# Computed density of states near the Fermi level and maximum atomic spin moment of tin-doped crystals that contain iron

PBE calculations with VASP 6.6.1 were performed for 6 tin-doped crystals that contain iron, and the resulting density of states near the Fermi level and maximum atomic spin moment are given in the table.

<table>
<tr><th>crystal</th><th>crystal structure</th><th>defect</th><th>DOS within 0.4 eV of the Fermi level (states/eV per atom)</th><th>max. spin moment of an atom (μB)</th></tr>
<tr><td>Fe4AsP</td><td>P4mm</td><td>Sn-doped, cell of 24 atoms</td><td>0.977</td><td>2.5</td></tr>
<tr><td>LiFeAs</td><td>P4/nmm</td><td>Sn-doped, cell of 24 atoms</td><td>0.635</td><td>1.7</td></tr>
<tr><td>TaFe2</td><td>P6_3/mmc</td><td>Sn-doped, cell of 36 atoms</td><td>1.226</td><td>1.5</td></tr>
<tr><td>FeSb3</td><td>Im-3</td><td>Sn-doped, cell of 32 atoms</td><td>0.737</td><td>1.0</td></tr>
<tr><td>AlFe</td><td>CsCl type</td><td>Sn-doped, cell of 32 atoms</td><td>1.074</td><td>0.9</td></tr>
<tr><td>FeReAs</td><td>P-62m</td><td>Sn-doped, cell of 27 atoms</td><td>0.889</td><td>0.5</td></tr>
</table>

The upper end of the density of states near the Fermi level range is occupied by Sn-doped TaFe2 (1.226 states/eV per atom) and the lower end by Sn-doped LiFeAs (0.635 states/eV per atom). For the crystals considered here, maximum atomic spin moment and density of states near the Fermi level vary largely independently of each other. The mean density of states near the Fermi level is 0.834 states/eV per atom for the 3 members that contain arsenic and 1.012 states/eV per atom for the remainder of the set.